Computed mean nearest-neighbour distance and formation energy for crystals that contain cadmium

We calculated the mean nearest-neighbour distance and formation energy of 12 crystals that contain cadmium with PBE, using VASP, and collected the results in the table below. The mean atomic mass is not a calculated result. It follows from the formula. Whether every one of these crystals can actually be made is beyond what these calculations show. Some exist only on paper.

<table>
<tr><th>crystal</th><th>structure</th><th>mean nearest-neighbour distance (Å)</th><th>mean atomic mass (u)</th><th>formation energy (eV/atom)</th></tr>
<tr><td>SrCd4PbO6</td><td>Cmmm</td><td>2.2628</td><td>70</td><td>-1.102</td></tr>
<tr><td>Zn2CdO3</td><td>C2</td><td>2.0406</td><td>49</td><td>-1.267</td></tr>
<tr><td>MnCdS2</td><td>R3m</td><td>2.4552</td><td>58</td><td>-0.577</td></tr>
<tr><td>Cs2CdSe2O6</td><td>R-3m</td><td>2.0696</td><td>57</td><td>-1.280</td></tr>
<tr><td>CdCu2O3</td><td>Cm</td><td>1.9919</td><td>48</td><td>-0.564</td></tr>
<tr><td>InCdAgSb2</td><td>Cmc2_1</td><td>2.9352</td><td>116</td><td>0.054</td></tr>
<tr><td>ZnCdSe2</td><td>P6_3mc</td><td>2.5362</td><td>84</td><td>-0.639</td></tr>
<tr><td>ZnCdGe2O6</td><td>R3</td><td>1.9510</td><td>42</td><td>-1.478</td></tr>
<tr><td>Rb2Cd2I3Cl3</td><td>P-4m2</td><td>3.0044</td><td>88</td><td>-1.199</td></tr>
<tr><td>CdSnO3</td><td>R32</td><td>2.1388</td><td>56</td><td>-1.384</td></tr>
<tr><td>AlGaCdS4</td><td>P2</td><td>2.3268</td><td>48</td><td>-0.828</td></tr>
<tr><td>Cd2HgTe3</td><td>C222_1</td><td>2.8688</td><td>135</td><td>-0.357</td></tr>
</table>

Ordering the crystals by rising mean atomic mass puts them roughly in order of rising mean nearest-neighbour distance too. Compare Cs2CdSe2O6 and AlGaCdS4. The mean atomic mass is 57 u for Cs2CdSe2O6 and 48 u for AlGaCdS4, so Cs2CdSe2O6 has the higher mean atomic mass. Still, its mean nearest-neighbour distance of 2.0696 Å is smaller than the 2.3268 Å of AlGaCdS4. By mean nearest-neighbour distance, Rb2Cd2I3Cl3 comes out on top with 3.0044 Å and ZnCdGe2O6 at the bottom with 1.9510 Å.